Computed density of states near the Fermi level, distance to the site's neighbours and change in volume per atom in point defects in crystals that contain magnesium

The table lists the density of states near the Fermi level, distance to the site's neighbours and change in volume per atom of 10 point defects in crystals that contain magnesium, calculated with PBEsol in VASP 6.6.1.

| crystal | crystal structure | defect | DOS within 0.4 eV of the Fermi level (states/eV per atom) | mean distance to neighbours (Å) | change in volume (%) |
|---|---|---|---|---|---|
| Li3Mg2 | P3m1 | Cu-doped, cell of 40 atoms | 0.44 | 2.9451 | -2.552 |
| MgAg3 | I4/mmm | Li-doped, cell of 32 atoms | 0.28 | 2.8587 | -0.656 |
| MgCuSi | P-62m | 11.1% Mn | 0.37 | 2.8880 | -2.490 |
| MgCd4Ag5 | P4/mmm | 10% Pd | 0.27 | 3.0234 | -0.956 |
| Mg4PbAs2P2 | P4/mmm | Ge-doped, cell of 36 atoms | 0.45 | 3.1789 | 0.065 |
| YMg2 | P6_3/mmc | 8.33% Sr | 1.07 | 3.6235 | 1.492 |
| Mg2Ag5 | Immm | 25% Au | 0.28 | 2.9082 | -2.124 |
| Mg2ScTa | Pmm2 | 12.5% Nb | 0.95 | 3.0534 | 0.040 |
| CaMg2 | P6_3/mmc | Sc-doped, cell of 36 atoms | 0.71 | 3.5733 | -1.610 |
| BaMgAgGe2 | I-4m2 | Sn-doped, cell of 25 atoms | 0.28 | 2.8107 | 1.815 |

The distance to the site's neighbours ranges from 2.8107 Å for Sn-doped BaMgAgGe2 to 3.6235 Å for YMg2 with 8.33% Sr. Crystals with a higher density of states near the Fermi level tend to have a larger distance to the site's neighbours as well. MgCuSi with 11.1% Mn and MgCd4Ag5 with 10% Pd go against this tendency. The density of states near the Fermi level of MgCuSi with 11.1% Mn is higher (0.37 states/eV per atom against 0.27 states/eV per atom), while its distance to the site's neighbours is smaller: 2.8880 Å against 3.0234 Å. A mean distance to the site's neighbours of 2.9002 Å is found for the 4 crystals that contain silver, against 3.2104 Å for all other entries.